## Results for films that contain bromine: ionisation energy, electron affinity and band gap

We calculated the ionisation energy, electron affinity and band gap of 10 films that contain bromine with HSE06, using Quantum ESPRESSO, and collect the results here. Structure relaxation had been done separately, with PBEsol.

| crystal | crystal structure | film | ionisation energy (eV) | electron affinity (eV) | band gap (eV) |
|---|---|---|---|---|---|
| Li2BrCl(11-20) | – | 8 Å, Cl at the surface | 8.0 | 1.60 | 6.43 |
| LiBr(10-10) | wurtzite | 3.6 Å | 8.0 | 1.64 | 6.37 |
| Ba2BrCl3(001) | – | 9 Å, Br at the surface | 7.7 | 1.47 | 6.20 |
| Li2BrF(11-20) | – | 8 Å, F at the surface | 7.1 | 1.18 | 5.93 |
| Li2IBr(11-20) | – | 8 Å, I at the surface | 7.6 | 1.96 | 5.68 |
| RbBr(001) | rock salt | 13.6 Å | 6.6 | 1.26 | 5.35 |
| CsBr(001) | rock salt | 7.2 Å | 6.4 | 1.08 | 5.31 |
| Sr4H7Br(001) | – | 14 Å, Br at the surface | 6.6 | 2.28 | 4.32 |
| LiAg2BrCl2(11-20) | P3m1 | 7.7 Å | 7.1 | 3.67 | 3.44 |
| Si4Br(0001) | – | 13 Å, H-capped, Br at the surface | 5.6 | 4.38 | 1.24 |

If we split the table, the 5 crystals that contain lithium come to a mean ionisation energy of 7.6 eV, compared with 6.6 eV for the remaining ones. The ionisation energy and the band gap tend to move in the same direction here, so crystals with a higher ionisation energy generally have a larger band gap. One exception is LiAg2BrCl2(11-20), with an ionisation energy of 7.1 eV and a band gap of 3.44 eV, compared with RbBr(001), with an ionisation energy of 6.6 eV and a band gap of 5.35 eV. Its ionisation energy is higher, but its band gap is smaller.